**Reading a table of films with (110) faces: density of states near the Fermi level, mean nearest-neighbour distance and surface energy**

The density of states near the Fermi level, mean nearest-neighbour distance and surface energy of 13 films with (110) faces appear in the table that follows. They come from calculations with LDA, carried out in CP2K 2026.2.

```
crystal          crystal structure    film  DOS within 0.2 eV of the Fermi level (states/eV per atom)  mean nearest-neighbour distance (Å)  surface energy (J/m²)
YAl(110)                 CsCl type  10.1 Å                                                      0.579                                3.031                   1.35
TiAl4(110)                    C2/m   9.0 Å                                                      0.636                                2.639                   1.50
MgNi(110)                CsCl type  10.6 Å                                                      0.507                                2.533                   1.38
ZrTiSi2Ge2(110)               F222   6.5 Å                                                      0.505                                2.497                   2.00
TiVSi4(110)                   F222   4.0 Å                                                      0.633                                2.469                   2.21
NiSn(110)                     Pnma   9.6 Å                                                      0.507                                2.459                   1.58
CoNiMo2(110)                  Pmmm   4.3 Å                                                      1.263                                2.443                   2.96
AlNi(110)                CsCl type  22.3 Å                                                      0.424                                2.424                   1.92
ZnCo2Ge(110)               Heusler   4.0 Å                                                      1.432                                2.412                   1.84
VNi2(110)                     Immm  10.2 Å                                                      0.875                                2.406                   2.82
TiN(110)                 rock salt   4.5 Å                                                      0.541                                2.026                   3.47
V2CN(110)                   P4/mmm  10.3 Å                                                      0.655                                1.974                   1.60
LaB6(110)                    Pm-3m   5.8 Å                                                      0.433                                1.855                   3.20
```

As a general tendency, where the surface energy is higher, the mean nearest-neighbour distance is smaller. Compare CoNiMo2(110) with V2CN(110): CoNiMo2(110) has the higher surface energy, 2.96 J/m² as against 1.60 J/m², and yet its mean nearest-neighbour distance (2.443 Å) is larger than that of V2CN(110) (1.974 Å). No crystal in the table exceeds the mean nearest-neighbour distance of YAl(110), which is 3.031 Å, and none falls below that of LaB6(110), which is 1.855 Å.